Density, mean nearest-neighbour distance and formation energy across crystals of space group Cm

The table lists density, mean nearest-neighbour distance and formation energy for 8 crystals of space group Cm, calculated at the PBEsol level with VASP.

```
crystal,density (g/cm³),mean nearest-neighbour distance (Å),formation energy (eV/atom)
W2GeSn3,12.1,2.78,0.266
TaV3B4,8.2,2.03,-0.856
Ti4Nb4C5,6.3,2.12,-0.725
Cd3Hg3SeS5,6.3,2.55,-0.391
GaIn3Sb3As,5.7,2.65,-0.104
Zn4Se3O,5.5,2.21,-0.745
Al3Ga2CuO8,4.6,1.83,-2.299
Y2VAlO7,4.0,1.82,-3.194
```

Extremes of mean nearest-neighbour distance: W2GeSn3 at 2.78 Å and Y2VAlO7 at 1.82 Å. Formation energy and mean nearest-neighbour distance tend to increase together across the table. Compared with Zn4Se3O, Ti4Nb4C5 has a higher formation energy, -0.725 eV/atom against -0.745 eV/atom, but a smaller mean nearest-neighbour distance, 2.12 Å against 2.21 Å.